All 12 crystals that contain silicon in the table were run with PBEsol in VASP, and the columns give elastic constant C33, bulk modulus and volume per atom.

```
crystal     structure  C33 (GPa)  bulk modulus (GPa)  volume per atom (Å³)
Zr3Si3N8         R-3m      450.4              231.21                 10.84
NbSi3C4         P-4m2      343.2              210.05                 11.27
Co3IrSi3Ge         R3      399.7              234.38                 11.62
NiPdSi2          P4mm      334.0              178.96                 12.70
TiVSi          P4/nmm      348.6              161.20                 13.99
Ti3MoSi2        P-3m1      349.3              174.17                 14.48
Pd3Si2          P-3m1      209.8              171.21                 14.79
SrCo2Si2       I4/mmm       86.9               88.69                 15.93
ZrTiSi          P-62m      200.8              146.21                 17.17
ZrTaSi2          R-3m      177.1              143.44                 17.76
ZnGa2SiAs4      I-42m      111.0               72.14                 22.02
LiLaSi       P6_3/mmc       84.5               58.76                 22.39
```

Of all entries, Co3IrSi3Ge shows the highest bulk modulus, 234.38 GPa, and LiLaSi the lowest, 58.76 GPa. Crystals with a larger volume per atom mostly have a lower bulk modulus, though not in every case. Not every crystal follows the trend. For Co3IrSi3Ge the volume per atom is 11.62 Å³, larger than the 10.84 Å³ of Zr3Si3N8, and still its bulk modulus (234.38 GPa) is higher than that of Zr3Si3N8 (231.21 GPa).